**Crystals that contain strontium compared by effective electron mass and band gap**

The effective electron mass and band gap of 8 crystals that contain strontium were calculated with FLEUR at the LDA level and are collected in the table. Before the calculations, the structures were relaxed using PBEsol. The mean atomic mass follows from the formula alone and needs no calculation.

```
crystal           structure  electron mass (mₑ)  band gap (eV)  mean atomic mass (u)
Sr2FeH6               Fm-3m               1.049          1.084                  26.3
SrTiO3     cubic perovskite               0.533          1.788                  36.7
Sr2ZrSnO6              I4/m               0.511          4.038                  48.1
BaSr3F8               Pm-3m               0.506          6.308                  46.0
SrO               rock salt               0.503          3.150                  51.8
Sr2PBr                 R-3m               0.428          1.348                  71.5
SrCl2              fluorite               0.365          4.992                  52.8
SrZn2P2               P-3m1               0.317          0.681                  56.1
```

The effective electron mass generally runs against the mean atomic mass: where one is higher, the other is usually smaller. Not every pair fits. Sr2ZrSnO6 has a mean atomic mass of 48.1 u and BaSr3F8 one of 46.0 u, yet the effective electron mass of Sr2ZrSnO6 (0.511 mₑ) is larger than that of BaSr3F8 (0.506 mₑ).